Log entry: defect formation energy and density of states near the Fermi level of point defects in crystals that contain tin

The table below lists defect formation energy and density of states near the Fermi level for 9 point defects in crystals that contain tin, all calculated with r2SCAN in VASP.

| crystal | crystal structure | defect | defect formation energy (eV) | DOS within 0.4 eV of the Fermi level (states/eV per atom) |
|---|---|---|---|---|
| MgSnS2 | Pmmm | S interstitial, cell of 25 atoms | 1.24 | 0.012 |
| Si2GeSnC2 | P3m1 | Si-on-Ge antisite (site 2 of 2), cell of 36 atoms | -0.26 | 0.087 |
| Si3Sn | C2 | Sn interstitial, cell of 33 atoms | 1.30 | 0.211 |
| Si5Ge4Sn3C4 | P3m1 | C vacancy (site 1 of 4), cell of 47 atoms | 0.54 | 0.213 |
| Cu2Ag10Sn3Sb | Pm | Sb-on-Sn antisite (site 3 of 3), cell of 32 atoms | 0.07 | 0.229 |
| In3Cu8Sn | R3m | N interstitial, cell of 37 atoms | 2.32 | 0.246 |
| Ga2Ag9Sn | P-3m1 | Sn-on-Ga antisite, cell of 36 atoms | 0.12 | 0.294 |
| Ag4SnBi | F-43m | H interstitial, cell of 25 atoms | 0.49 | 0.312 |
| Cu6SnO8 | Fm-3m | O vacancy, cell of 29 atoms | 2.23 | 0.433 |

There is no obvious pattern linking density of states near the Fermi level to defect formation energy among these crystals. Among the crystals, 3 contain copper. Their mean density of states near the Fermi level is 0.303 states/eV per atom, against 0.188 states/eV per atom for the remaining ones. The O vacancy in Cu6SnO8 comes out with the highest density of states near the Fermi level, 0.433 states/eV per atom. The lowest density of states near the Fermi level belongs to the S interstitial in MgSnS2, at 0.012 states/eV per atom.

The defect energies listed are for neutral defects, with the pure elements as the source and sink of atoms.